**Crystals that contain germanium: band gaps**

Set: 10 crystals that contain germanium. Quantities: band gaps. Source: vdW-DF2 calculations in SIESTA. The input structures had been relaxed with rev-vdW-DF2 first. The mean atomic mass is not a calculated result. It follows from the formula.

| crystal | structure | band gap (eV) | mean atomic mass (u) |
|---|---|---|---|
| Mg3GeO4 | Cm | 2.1 | 26 |
| GePb3O4 | Cm | 1.6 | 95 |
| GeSn3O4 | Cm | 1.5 | 62 |
| ScGeBiTe4 | R3m | 0.7 | 120 |
| ScGe2SbTe5 | P3m1 | 0.4 | 106 |
| GeSb2Te4 | R3m | 0.2 | 118 |
| GaGe2SbTe5 | P3m1 | 0.0 | 108 |
| Cu3GeO4 | Cm | 0.0 | 41 |
| SiGeSn3C3 | P3m1 | 0.0 | 62 |
| ZnGe2O3 | P4/nmm | 0.0 | 43 |

The mean atomic mass and the band gap show no clear relation in this table. Split the table by whether the crystals contain oxygen. The 5 that do have a mean band gap of 1.0 eV. The others have 0.3 eV.